For this exercise we took 12 crystals of space group P-3m1 that contain nitrogen and calculated their density and mean nearest-neighbour distance with SevenNet-l3i5, using SevenNet. The results are in the table. The mean atomic mass depended only on the formula, so it was not part of the calculated results.

```json
[
  {"crystal": "Sc2BN3", "density (g/cm³)": 4.219, "mean atomic mass (u)": 24, "mean nearest-neighbour distance (Å)": 2.072},
  {"crystal": "Sc2AlN3", "density (g/cm³)": 4.208, "mean atomic mass (u)": 26, "mean nearest-neighbour distance (Å)": 2.163},
  {"crystal": "Al2GaN3", "density (g/cm³)": 5.189, "mean atomic mass (u)": 28, "mean nearest-neighbour distance (Å)": 2.058},
  {"crystal": "Sc2GaN3", "density (g/cm³)": 5.100, "mean atomic mass (u)": 34, "mean nearest-neighbour distance (Å)": 2.208},
  {"crystal": "MgMnMo2N4", "density (g/cm³)": 6.911, "mean atomic mass (u)": 41, "mean nearest-neighbour distance (Å)": 2.140},
  {"crystal": "Sc2InN3", "density (g/cm³)": 5.675, "mean atomic mass (u)": 41, "mean nearest-neighbour distance (Å)": 2.283},
  {"crystal": "ZrCrN2", "density (g/cm³)": 6.650, "mean atomic mass (u)": 43, "mean nearest-neighbour distance (Å)": 2.158},
  {"crystal": "TiMo5N6", "density (g/cm³)": 8.291, "mean atomic mass (u)": 51, "mean nearest-neighbour distance (Å)": 2.159},
  {"crystal": "ZrTi2WN4", "density (g/cm³)": 8.168, "mean atomic mass (u)": 53, "mean nearest-neighbour distance (Å)": 2.168},
  {"crystal": "TaV2N3", "density (g/cm³)": 9.552, "mean atomic mass (u)": 54, "mean nearest-neighbour distance (Å)": 2.085},
  {"crystal": "Zr4Al2CN", "density (g/cm³)": 5.397, "mean atomic mass (u)": 56, "mean nearest-neighbour distance (Å)": 2.468},
  {"crystal": "HfCrN2", "density (g/cm³)": 10.138, "mean atomic mass (u)": 65, "mean nearest-neighbour distance (Å)": 2.170}
]
```

Of all the crystals, HfCrN2 had the highest density (10.138 g/cm³), while Sc2AlN3 had the lowest (4.208 g/cm³). The density and the mean atomic mass tended to move together. Crystals whose density was higher mostly had a mean atomic mass that was higher. The trend did not hold for every pair. MgMnMo2N4 had the higher density (6.911 g/cm³ against 5.397 g/cm³), yet its mean atomic mass (41 u) was lower than that of Zr4Al2CN (56 u). Zr4Al2CN turned out less dense than MgMnMo2N4 even though its atoms were heavier. This was because the volume per atom of Zr4Al2CN was 17.1 Å³, compared with 9.8 Å³ for MgMnMo2N4. Since density equals mean atomic mass over volume per atom, the larger volume outweighed the higher mass. Averaged over the 4 crystals that contain scandium, the density was 4.800 g/cm³. Averaged over the others, it was 7.537 g/cm³.